## Table of work function, density of states near the Fermi level and surface energy for films with (11-20) faces

For 12 films with (11-20) faces, the table gives the work function, density of states near the Fermi level and surface energy, all calculated in GPAW at the PBE level.

```
crystal,crystal structure,film,work function (eV),DOS within 0.2 eV of the Fermi level (states/eV per atom),surface energy (J/m²)
InPb(11-20),R-3m,10.5 Å,3.822,0.5,0.350
Ti2GaAs3(11-20),P-6m2,7.2 Å,4.758,0.5,0.726
PtSb(11-20),NiAs type,8.5 Å,4.638,0.4,0.728
SiGeC(11-20),P3m1,6.7 Å,4.508,0.3,0.822
YCd2(11-20),P6/mmm,5.0 Å,3.708,1.2,0.894
Lu(11-20),hcp,5.3 Å,3.013,1.9,1.123
Ti2PBr(11-20),P-6m2,6.7 Å,3.654,1.0,1.144
VNiF(11-20),R3m,6.6 Å,3.913,1.0,1.248
Al3NiPt(11-20),P3m1,8.3 Å,4.678,0.4,1.490
Ta2SeC(11-20),P-6m2,4.8 Å,3.961,0.6,1.710
NiCu(11-20),R-3m,5.0 Å,4.442,1.3,1.987
Nb3VN4(11-20),P-6m2,4.4 Å,3.770,0.7,2.807
```

Crystals with a larger work function tend to have a lower density of states near the Fermi level. NiCu(11-20) and Nb3VN4(11-20) go against the trend. With 4.442 eV against 3.770 eV, NiCu(11-20) has the larger work function, yet its density of states near the Fermi level of 1.3 states/eV per atom is higher than the 0.7 states/eV per atom of Nb3VN4(11-20). At 4.758 eV, the work function of Ti2GaAs3(11-20) is the largest work function here. The smallest work function is that of Lu(11-20), at 3.013 eV. The work function hardly tells SiGeC(11-20) and NiCu(11-20) apart (4.508 eV against 4.442 eV). The density of states near the Fermi level does, with 0.3 states/eV per atom against 1.3 states/eV per atom.